Calculated values of the elastic constant C11, Poisson's ratio and Debye temperature are reported here for 14 crystals of three elements. All calculations were carried out in CP2K 2026.2 at the LDA level.

\begin{tabular}{lrrrr}
\hline
crystal & structure & C11 (GPa) & Poisson's ratio & elastic Debye temperature (K) \\
\hline
LaTlHg2 & Heusler & 75 & 0.4026 & 122.8 \\
ScAlAs2 & P3m1 & 91 & 0.3996 & 225.5 \\
ZnHgS2 & P3m1 & 98 & 0.3531 & 231.7 \\
ZnCd2Te3 & P3m1 & 74 & 0.3352 & 182.6 \\
Co2NiTe4 & spinel & 171 & 0.3168 & 287.0 \\
MgSiP2 & I-42d & 126 & 0.3018 & 476.4 \\
InTlS2 & P6\_3/mmc & 97 & 0.3002 & 232.5 \\
In2SbP & P-4m2 & 98 & 0.2966 & 238.4 \\
ScNO4 & I4\_1/amd & 245 & 0.2961 & 709.0 \\
Al2PN & R3m & 191 & 0.2796 & 626.0 \\
Ga2PN & P-4m2 & 244 & 0.2674 & 499.6 \\
AlGa2As3 & P3m1 & 142 & 0.2475 & 356.7 \\
Ca3MgO4 & P4/mmm & 246 & 0.2123 & 726.5 \\
B3PN2 & I-4m2 & 637 & 0.1392 & 1481.2 \\
\hline
\end{tabular}

- For B3PN2 an elastic constant C11 of 637 GPa was obtained, the highest in the set, and for ZnCd2Te3 one of 74 GPa, the lowest.
- Crystals with a higher Debye temperature tend to have a higher elastic constant C11 as well.
- This tendency is not followed by MgSiP2 and Co2NiTe4. Although MgSiP2 has the higher Debye temperature (476.4 K, compared with 287.0 K for Co2NiTe4), its elastic constant C11 of 126 GPa is lower than the 171 GPa of Co2NiTe4.
- For the 4 entries that contain nitrogen, the mean elastic constant C11 comes to 329 GPa. The other entries give a mean of 122 GPa.